Point defects in crystals that contain titanium compared by gap between filled and empty levels, substitution energy and distance to the site's neighbours

Using VASP at the r2SCAN level, we have calculated the gap between filled and empty levels, substitution energy and distance to the site's neighbours of 8 point defects in crystals that contain titanium, and the table below sets them side by side.

| crystal | crystal structure | defect | gap between filled and empty levels (eV) | substitution energy (eV) | mean distance to neighbours (Å) |
|---|---|---|---|---|---|
| BaSr2Ti3O9 | P-3m1 | Nb-doped, cell of 30 atoms | 0.0 | 1.24 | 1.990 |
| TiSn3Se4S4 | Cm | F-doped, cell of 24 atoms | 0.0 | -2.88 | 2.446 |
| TiO2 | I4_1/amd | Mg-doped, cell of 30 atoms | 0.0 | 6.60 | 2.050 |
| TiSi4C5 | R3m | Sb-doped, cell of 40 atoms | 0.0 | 3.54 | 2.073 |
| TiSnS4 | I-4 | Ga-doped, cell of 30 atoms | 0.0 | 3.03 | 2.278 |
| HfTiS4 | Cmmm | Zr-doped, cell of 24 atoms | 0.2 | 0.08 | 2.541 |
| BaSrTi2O6 | Amm2 | Ni-doped, cell of 40 atoms | 0.6 | 8.58 | 1.928 |
| Zr3TiO8 | I-42m | Nb-doped, cell of 48 atoms | 0.9 | 3.31 | 2.172 |

Of the crystals in the table, Zr-doped HfTiS4 has the largest distance to the site's neighbours, 2.541 Å, and Ni-doped BaSrTi2O6 the smallest, 1.928 Å. In most cases, a crystal with a larger distance to the site's neighbours has a lower substitution energy, though this should be read as a tendency rather than a strict rule.

The tendency does not hold for Sb-doped TiSi4C5 and Nb-doped BaSr2Ti3O9. With a larger distance to the site's neighbours (2.073 Å against 1.990 Å), Sb-doped TiSi4C5 still has a higher substitution energy (3.54 eV against 1.24 eV). Averaging over the 3 crystals that contain sulfur, we obtain a distance to the site's neighbours of 2.422 Å, whereas the rest of the table gives 2.043 Å.

The defect energies are for neutral defects, with atoms exchanged with the pure elements.